## Table of volume per atom and minimum direct gap for crystals that contain bismuth

I calculated the volume per atom and minimum direct gap of 6 crystals that contain bismuth with PBE+D4, using VASP 6.6.1, and collect the results in the table below. Unlike the other columns, the mean atomic mass is not a result of the calculations but is fixed by the formula.

```
crystal,volume per atom (Å³),mean atomic mass (u),minimum direct gap (eV)
AlBiS3 (P3m1),23.595,66.4,1.618
Bi2Se3 (R-3m),28.145,131.0,0.149
Bi2Te3 (R-3m),33.601,160.2,0.256
BiClO (P4/nmm),18.614,86.8,2.951
BiTeI (P3m1),37.036,154.5,1.149
LaAl2BiO6 (R32),10.851,49.8,2.831
```

The volume per atom ranges from 10.851 Å³ for LaAl2BiO6 to 37.036 Å³ for BiTeI. The volume per atom and the mean atomic mass broadly go together in this table. A larger volume per atom usually comes with a higher mean atomic mass. The trend breaks down for AlBiS3 relative to BiClO. Its volume per atom is larger, at 23.595 Å³ against 18.614 Å³, but its mean atomic mass is lower, at 66.4 u against 86.8 u.